Values of volume per atom, density and minimum direct gap for crystals of space group P3m1

The following table covers 15 crystals of space group P3m1. It shows their calculated volume per atom, density and minimum direct gap, obtained with rSCAN in GPAW. Unlike the other columns, the mean atomic mass was not computed. It is simply read off from the formula.

\begin{tabular}{lrrrr}
\hline
crystal & volume per atom (Å³) & density (g/cm³) & minimum direct gap (eV) & mean atomic mass (u) \\
\hline
InBSbP & 21.697 & 5.33 & 0.715 & 69.6 \\
AlGa3P4 & 20.530 & 3.64 & 1.886 & 45.0 \\
MgZn2O3 & 11.761 & 4.78 & 1.785 & 33.8 \\
Zn3TeSeS & 23.316 & 5.16 & 0.877 & 72.5 \\
MgZn2Cd3Te6 & 32.573 & 5.34 & 1.347 & 104.8 \\
HgPbS2 & 30.503 & 6.42 & 1.177 & 118.0 \\
CdPbSe2 & 33.632 & 5.89 & 1.870 & 119.4 \\
In3AsP2 & 26.531 & 5.02 & 0.587 & 80.2 \\
SiGe2 & 21.863 & 4.39 & 1.032 & 57.8 \\
CdHgS2 & 25.739 & 6.08 & 0.636 & 94.3 \\
AlGa5As6 & 22.905 & 4.98 & 1.063 & 68.8 \\
SiPbC2 & 14.069 & 7.65 & 0.558 & 64.8 \\
GaAlN2 & 11.064 & 4.68 & 3.401 & 31.2 \\
Si5Ge & 20.542 & 2.87 & 1.732 & 35.5 \\
SiSnC2 & 13.093 & 5.42 & 2.354 & 42.7 \\
\hline
\end{tabular}

- For most crystals here, the mean atomic mass and the density change in the same direction. A higher mean atomic mass usually comes with a higher density.
- The tendency does not hold everywhere. Take MgZn2Cd3Te6 and SiPbC2. The mean atomic mass of MgZn2Cd3Te6 is 104.8 u and that of SiPbC2 is 64.8 u, so MgZn2Cd3Te6 has the higher mean atomic mass. Even so, the density of MgZn2Cd3Te6 is lower than that of SiPbC2, 5.34 g/cm³ compared with 7.65 g/cm³.
- Although MgZn2Cd3Te6 has the heavier atoms, it is the less dense crystal. This follows from the volume per atom, which is 32.573 Å³ for MgZn2Cd3Te6 but only 14.069 Å³ for SiPbC2. Dividing mass by volume, the extra room gives MgZn2Cd3Te6 the lower density.
- The density is highest for SiPbC2 (7.65 g/cm³) and lowest for Si5Ge (2.87 g/cm³).
- For the density, a mean of 6.65 g/cm³ holds for the 3 crystals that contain lead, and a mean of 4.81 g/cm³ for the others.